## Outward shift of the neighbours, maximum shift of a host atom and density of states near the Fermi level of point defects in crystals that contain carbon

For 12 point defects in crystals that contain carbon we calculated the outward shift of the neighbours, maximum shift of a host atom and density of states near the Fermi level with PBEsol, running GPAW, and the results are summarised below.

```json
[
  {"crystal": "Si5C", "crystal structure": "Imm2", "defect": "C-on-Si antisite (next to 2 C), cell of 30 atoms", "mean outward shift of neighbours (Å)": -0.3, "max. shift of a host atom (Å)": 0.373, "DOS within 0.4 eV of the Fermi level (states/eV per atom)": 0.1},
  {"crystal": "SnGeSiC", "crystal structure": "P3m1", "defect": "Sn-on-Ge antisite, cell of 36 atoms", "mean outward shift of neighbours (Å)": 0.1, "max. shift of a host atom (Å)": 0.147, "DOS within 0.4 eV of the Fermi level (states/eV per atom)": 0.1},
  {"crystal": "Si4Ge4SnC", "crystal structure": "Cm", "defect": "Si vacancy (site 3 of 4), cell of 29 atoms", "mean outward shift of neighbours (Å)": -0.5, "max. shift of a host atom (Å)": 1.826, "DOS within 0.4 eV of the Fermi level (states/eV per atom)": 0.2},
  {"crystal": "SiGe2C", "crystal structure": "P3m1", "defect": "C vacancy, cell of 35 atoms", "mean outward shift of neighbours (Å)": -0.2, "max. shift of a host atom (Å)": 1.491, "DOS within 0.4 eV of the Fermi level (states/eV per atom)": 0.2},
  {"crystal": "Si4Ge2SnC3", "crystal structure": "P3m1", "defect": "Ge-on-Si antisite (site 1 of 4), cell of 30 atoms", "mean outward shift of neighbours (Å)": 0.1, "max. shift of a host atom (Å)": 0.069, "DOS within 0.4 eV of the Fermi level (states/eV per atom)": 0.2},
  {"crystal": "Si2GeC", "crystal structure": "P3m1", "defect": "Si-on-Ge antisite (site 2 of 2), cell of 32 atoms", "mean outward shift of neighbours (Å)": 0.0, "max. shift of a host atom (Å)": 0.041, "DOS within 0.4 eV of the Fermi level (states/eV per atom)": 0.2},
  {"crystal": "Si3GeC2", "crystal structure": "Pmm2", "defect": "C vacancy (site 2 of 3), cell of 23 atoms", "mean outward shift of neighbours (Å)": -0.2, "max. shift of a host atom (Å)": 0.327, "DOS within 0.4 eV of the Fermi level (states/eV per atom)": 0.2},
  {"crystal": "SiGeC", "crystal structure": "Imm2", "defect": "C vacancy (next to 2 Ge and 2 Si), cell of 29 atoms", "mean outward shift of neighbours (Å)": -0.2, "max. shift of a host atom (Å)": 0.290, "DOS within 0.4 eV of the Fermi level (states/eV per atom)": 0.2},
  {"crystal": "Ga3InC3", "crystal structure": "P-6m2", "defect": "Ga-on-In antisite, cell of 28 atoms", "mean outward shift of neighbours (Å)": -0.2, "max. shift of a host atom (Å)": 0.154, "DOS within 0.4 eV of the Fermi level (states/eV per atom)": 0.2},
  {"crystal": "Ga13C2", "crystal structure": "R-3m", "defect": "C vacancy, cell of 29 atoms", "mean outward shift of neighbours (Å)": -0.3, "max. shift of a host atom (Å)": 0.269, "DOS within 0.4 eV of the Fermi level (states/eV per atom)": 0.3},
  {"crystal": "Ge7C", "crystal structure": "R3m", "defect": "C vacancy, −1.6% biaxial strain in the (111) plane, cell of 31 atoms", "mean outward shift of neighbours (Å)": -0.2, "max. shift of a host atom (Å)": 0.251, "DOS within 0.4 eV of the Fermi level (states/eV per atom)": 0.3},
  {"crystal": "Ta3NbC4", "crystal structure": "I4/mmm", "defect": "Nb vacancy, cell of 31 atoms", "mean outward shift of neighbours (Å)": 0.0, "max. shift of a host atom (Å)": 0.079, "DOS within 0.4 eV of the Fermi level (states/eV per atom)": 0.3}
]
```

Crystals with a larger outward shift of the neighbours tend to have a smaller maximum shift of a host atom. Not every pair fits. The C vacancy in SiGe2C has an outward shift of the neighbours of -0.2 Å and the C vacancy in Ga13C2 one of -0.3 Å, yet the maximum shift of a host atom of the C vacancy in SiGe2C (1.491 Å) is larger than that of the C vacancy in Ga13C2 (0.269 Å). The Sn-on-Ge antisite in SnGeSiC and the Si-on-Ge antisite in Si2GeC are a further exception: the Sn-on-Ge antisite in SnGeSiC has the larger outward shift of the neighbours (0.1 Å against 0.0 Å), yet its maximum shift of a host atom is larger (0.147 Å against 0.041 Å).